Listed below are 11 point defects in crystals that contain arsenic, each with its maximum gap near the Fermi level, outward shift of the neighbours and maximum shift of a host atom, all calculated with PBEsol as implemented in VASP 6.6.1.

```
crystal      crystal structure                                                       defect  max. gap near the Fermi level (eV)  mean outward shift of neighbours (Å)  max. shift of a host atom (Å)
Ga2In3AsP4                 R3m                   Ga vacancy (next to 4 P), cell of 29 atoms                               0.391                                  −0.2                          0.591
Al2SbAs                   C222                   Al vacancy (site 1 of 2), cell of 23 atoms                               0.729                                  −0.3                          0.550
Al3In2As4P                Imm2                  In vacancy (next to 4 As), cell of 29 atoms                               0.901                                  −0.3                          0.355
Ga2AsP                     R3m          Ga vacancy (next to 1 As and 3 P), cell of 27 atoms                               1.017                                  −0.2                          0.353
AlInAs2                    R3m  Al-on-As antisite (next to 1 Al and 3 In), cell of 28 atoms                               0.232                                   0.0                          0.211
Al2GaIn2As5                R3m            Al-on-In antisite (site 2 of 2), cell of 30 atoms                               0.217                                  −0.1                          0.159
AlAs               zinc blende                          Al-on-As antisite, cell of 54 atoms                               0.340                                   0.1                          0.090
B6AsP5                      Cm             As-on-P antisite (site 5 of 5), cell of 36 atoms                               1.026                                   0.1                          0.079
Al3As2P                   P3m1                           As-on-P antisite, cell of 24 atoms                               1.178                                   0.1                          0.070
Al4Ga4AsP7                P3m1            Ga-on-Al antisite (site 1 of 4), cell of 48 atoms                               1.048                                   0.0                          0.008
AlGaIn2As4                Pmm2                          Al-on-Ga antisite, cell of 32 atoms                               0.288                                   0.0                          0.006
```

The table shows a broad inverse tendency: where the outward shift of the neighbours is larger, the maximum shift of a host atom is usually smaller. One departure concerns the Al-on-As antisite in AlAs and the Ga-on-Al antisite in Al4Ga4AsP7. With an outward shift of the neighbours of 0.1 Å, the Al-on-As antisite in AlAs exceeds the Ga-on-Al antisite in Al4Ga4AsP7 (0.0 Å), while its maximum shift of a host atom, at 0.090 Å, is larger than that of the Ga-on-Al antisite in Al4Ga4AsP7, at 0.008 Å.